### Crystals of space group P3m1: mean nearest-neighbour distance and lattice thermal conductivity at 300 K

UPET 0.3.1 was used with PET-OMAD-S to calculate mean nearest-neighbour distance and lattice thermal conductivity at 300 K. The calculations cover 15 crystals of space group P3m1. The table below gives the results. The mean atomic mass is fixed by the composition. The calculations play no part in it.

| crystal | mean nearest-neighbour distance (Å) | lattice thermal conductivity at 300 K (W/(m K)) | mean atomic mass (u) |
|---|---|---|---|
| Ga4AsP3 | 2.369 | 36.7 | 56 |
| SiGe5 | 2.424 | 32.9 | 65 |
| Ga3AsP2 | 2.367 | 32.8 | 58 |
| GaAlAs2 | 2.454 | 30.1 | 62 |
| Al6SbAs4P | 2.456 | 23.6 | 51 |
| YAlN2 | 1.999 | 17.5 | 36 |
| Ga6SbAs4P | 2.447 | 15.1 | 73 |
| AlGaSbAs | 2.508 | 14.7 | 73 |
| Ga6Sb2AsP3 | 2.417 | 13.8 | 69 |
| MgZn2Te3 | 2.662 | 10.3 | 90 |
| In6SbAs4P | 2.629 | 7.0 | 95 |
| Mg2Zn2TeS3 | 2.420 | 4.8 | 50 |
| CdHgS2 | 2.530 | 2.2 | 94 |
| Cd3HgSe4 | 2.637 | 1.7 | 107 |
| Cd2HgSe3 | 2.638 | 1.5 | 110 |

The highest lattice thermal conductivity at 300 K in the table is that of Ga4AsP3, 36.7 W/(m K). The lowest is that of Cd2HgSe3, 1.5 W/(m K). Sorting by mean atomic mass gives a rough picture of the lattice thermal conductivity at 300 K. Crystals with a higher mean atomic mass mostly have a lower lattice thermal conductivity at 300 K. SiGe5 and Mg2Zn2TeS3 are an example of an exception. Although the mean atomic mass of SiGe5 is higher, at 65 u against 50 u, its lattice thermal conductivity at 300 K is higher, at 32.9 W/(m K) against 4.8 W/(m K). Another exception is Ga4AsP3 compared with YAlN2. Ga4AsP3 has the higher mean atomic mass, at 56 u against 36 u. Its lattice thermal conductivity at 300 K is nonetheless higher, at 36.7 W/(m K) against 17.5 W/(m K). Al6SbAs4P and Mg2Zn2TeS3 have nearly the same mean atomic mass, 51 u and 50 u. Their lattice thermal conductivity at 300 K differs clearly, with 23.6 W/(m K) for Al6SbAs4P and 4.8 W/(m K) for Mg2Zn2TeS3.

The results say nothing about whether every crystal can be made. Some of these crystals exist only on paper.